Minimum direct gaps of crystals with the wurtzite structure from calculation

We calculated the minimum direct gaps of 12 crystals with the wurtzite structure with PBE0@PBE as implemented in GPAW, and the table that follows reports the values obtained. The crystal structures were taken from an earlier relaxation with PBE. The mean atomic mass in the table is not a result of the calculations but follows directly from the chemical formula.

| crystal | mean atomic mass (u) | minimum direct gap (eV) |
|---|---|---|
| CdTe | 120.00 | 1.99 |
| MgTe | 75.95 | 3.82 |
| InP | 72.90 | 1.76 |
| AlAs | 50.95 | 3.08 |
| GaP | 50.35 | 2.69 |
| ZnS | 48.72 | 3.97 |
| GaN | 41.87 | 3.61 |
| MgS | 28.18 | 5.07 |
| BP | 20.89 | 4.27 |
| AlN | 20.49 | 6.00 |
| SiC | 20.05 | 5.70 |
| BN | 12.41 | 10.63 |

Crystals with a higher mean atomic mass tend to have a smaller minimum direct gap, although the trend is not strict. One pair that departs from this trend is MgTe and GaP. Although the mean atomic mass of MgTe is higher (75.95 u compared with 50.35 u), its minimum direct gap of 3.82 eV is larger than the 2.69 eV found for GaP. Along the series BN 10.63 eV, AlN 6.00 eV, GaN 3.61 eV, in which a single element is replaced by the next heavier member of its group, the minimum direct gap falls at every step.